Using SIESTA with PBE, the ionisation energy and electron affinity were calculated for 11 films with (100) faces, and the results are gathered in the table. The crystal structures had been relaxed beforehand with PBEsol.

```
crystal          crystal structure    film  ionisation energy (eV)  electron affinity (eV)
YSc2InN4(100)                I-4m2   6.9 Å                     3.4                   2.542
ScNbSi2(100)                Pmn2_1   3.7 Å                     3.8                   3.831
Sr2MgB2S6(100)                C2/m   9.7 Å                     4.0                   2.412
AlGa2SbAs2(100)               Imm2   8.3 Å                     4.6                   3.859
CdCu2GeSe4(100)              I-42m   5.7 Å                     5.0                   4.255
MgHg4Te5(100)                I-4m2   9.2 Å                     5.1                   3.950
AlGa2P3(100)                  Imm2   5.8 Å                     5.4                   4.986
Ga2PN(100)                  Pmn2_1   7.0 Å                     5.5                   3.391
TaNbO5(100)                 Pmn2_1   9.6 Å                     6.0                   3.980
SrCaTi2O6(100)               I-42m  10.8 Å                     6.1                   3.475
HfO2(100)                   rutile   9.6 Å                     7.6                   3.351
```

No obvious connection between the electron affinity and the ionisation energy emerges from these values. Ga2PN(100) and HfO2(100) have nearly the same electron affinity (3.391 eV and 3.351 eV), yet their ionisation energy values differ clearly, at 5.5 eV and 7.6 eV. Among these crystals, AlGa2P3(100) has the largest electron affinity at 4.986 eV, while Sr2MgB2S6(100) has the smallest at 2.412 eV.